Calculated change in volume per atom and density of states near the Fermi level across point defects in crystals that contain nitrogen

In what follows, 6 point defects in crystals that contain nitrogen are compared by their change in volume per atom and density of states near the Fermi level, all calculated with PBEsol in VASP.

| crystal | crystal structure | defect | change in volume (%) | DOS within 0.4 eV of the Fermi level (states/eV per atom) |
|---|---|---|---|---|
| ZrHf2CN2 | I4/mmm | Mo-doped, cell of 30 atoms | −1.443 | 0.25 |
| Zr2HfTiN4 | P2/m | 12.5% W, +1.2% biaxial strain in the (001) plane | −0.546 | 0.38 |
| ZrTiCN | P4mm | B-doped, cell of 32 atoms | 0.629 | 0.25 |
| Mg4VN4 | P-43m | 25% C | 1.642 | 0.01 |
| Hf4C3N | R-3m | P-doped, cell of 32 atoms | 2.499 | 0.19 |
| In3As2N | P3m1 | S-doped, cell of 24 atoms | 4.764 | 0.12 |

At the top of the range in change in volume per atom stands S-doped In3As2N with 4.764 %, while Mo-doped ZrHf2CN2, with −1.443 %, sits at the bottom. Broadly, the density of states near the Fermi level and the change in volume per atom move in opposite directions, with some exceptions. An exception appears with Zr2HfTiN4 with 12.5% W and Mo-doped ZrHf2CN2. Although Zr2HfTiN4 with 12.5% W has the higher density of states near the Fermi level (0.38 states/eV per atom against 0.25 states/eV per atom), its change in volume per atom of −0.546 % is larger than the −1.443 % of Mo-doped ZrHf2CN2. Averaged over the 3 crystals that contain zirconium, the change in volume per atom comes to −0.453 %, while the others average 2.968 %.